## Crystals that contain tin and their band gap and effective electron mass

We have now calculated the band gap and effective electron mass for 11 crystals that contain tin, using PBE in CP2K, and the results are collected in the table. The crystal structures were relaxed beforehand with r2SCAN. We did not calculate the mean atomic mass. It is simply worked out from the formula.

| crystal | structure | mean atomic mass (u) | band gap (eV) | electron mass (mₑ) |
|---|---|---|---|---|
| Sn3N4 | P6_3/m | 59 | 0.30 | 0.096 |
| SnO2 | Pccn | 50 | 0.53 | 0.162 |
| Ba2SrSn4PbO12 | I4/mmm | 62 | 0.88 | 0.183 |
| SiGeSn2O8 | Imm2 | 39 | 1.75 | 0.236 |
| HfSiSn2O8 | Pmmm | 48 | 1.58 | 0.281 |
| Hf3SnO8 | Pm-3m | 65 | 0.55 | 0.288 |
| Zn2CdSn3Se3S3 | P31m | 78 | 0.59 | 0.399 |
| SnSiO4 | P2_1 | 35 | 3.23 | 0.589 |
| BaSnF6 | P2/m | 46 | 0.89 | 0.651 |
| CaHf2SnO6 | Amm2 | 61 | 3.34 | 0.860 |
| Sr2TiSnO6 | Pmm2 | 44 | 2.17 | 1.038 |

Where the band gap is larger, the effective electron mass is usually larger too. Compare SiGeSn2O8 with Zn2CdSn3Se3S3. The band gap is larger for SiGeSn2O8 (1.75 eV against 0.59 eV), but the effective electron mass of SiGeSn2O8 is smaller (0.236 mₑ against 0.399 mₑ). The band gap ranges from 0.30 eV for Sn3N4 up to 3.34 eV for CaHf2SnO6.